For 8 crystals with the cubic Laves structure, we calculated the density of states at the Fermi level and minimum optical phonon frequency with PBE, running VASP 6.6.1. Here is what came out.

```
crystal  DOS at the Fermi level (states/eV per atom)  min. optical phonon at Γ (cm⁻¹)
HfZn2                                           1.43                               88
NaAu2                                           0.24                               55
ZrZn2                                           1.60                               98
TaV2                                            1.91                              149
HfV2                                            2.43                              -79
MgZn2                                           0.25                               71
TaZn2                                           0.39                               90
HfCr2                                           0.61                              159
```

Knowing the density of states at the Fermi level of a crystal in this table tells us little about its minimum optical phonon frequency. The minimum optical phonon frequency is highest for HfCr2 and lowest for HfV2, with values of 159 cm⁻¹ and -79 cm⁻¹. A quick reading guide for the phonon table: negative values mark imaginary frequencies. Where one appears, the structure is not stable in this form.